### Crystals that contain aluminium: minimum direct gaps

This file holds minimum direct gaps for 14 crystals that contain aluminium. The values come from RPBE calculations run in GPAW. Structure relaxation was done with PBE prior to the calculations listed here. The mean atomic mass is given by the formula of each crystal. It is not a result of the calculations.

| crystal | structure | minimum direct gap (eV) | mean atomic mass (u) |
|---|---|---|---|
| AlCuTe2 | I-42d | 1.10 | 86 |
| GaAlSb2 | P3m1 | 0.16 | 85 |
| AlIn3P4 | P-43m | 1.18 | 62 |
| LaAl2BiO6 | I-42m | 2.64 | 50 |
| AlIn2Cu3O6 | C2/m | 1.21 | 45 |
| AlGaInN3 | Cm | 1.31 | 42 |
| AlInO3 | C2/m | 2.37 | 38 |
| Al3Ga2InN6 | Cm | 2.02 | 35 |
| Al4GaP5 | I-4 | 2.17 | 33 |
| YAl3N4 | Cmmm | 1.81 | 28 |
| YAl3O6 | C2/m | 4.64 | 27 |
| YAl5N6 | P3m1 | 2.71 | 26 |
| Al3GaO6 | R3 | 4.69 | 25 |
| AlN | zinc blende | 4.05 | 20 |

- Among these crystals, the minimum direct gap of Al3GaO6 is largest, at 4.69 eV. The minimum direct gap of GaAlSb2 is smallest, at 0.16 eV.
- The table shows a trend. Where the mean atomic mass is higher, the minimum direct gap is mostly smaller.
- The trend does not hold for LaAl2BiO6 and YAl3N4. Mean atomic mass: 50 u for LaAl2BiO6, 28 u for YAl3N4. Minimum direct gap: 2.64 eV for LaAl2BiO6, 1.81 eV for YAl3N4. So LaAl2BiO6 has the higher mean atomic mass, but its minimum direct gap is larger.
- For the 5 crystals that contain oxygen, the minimum direct gap averages 3.11 eV. For the remaining crystals it averages 1.83 eV.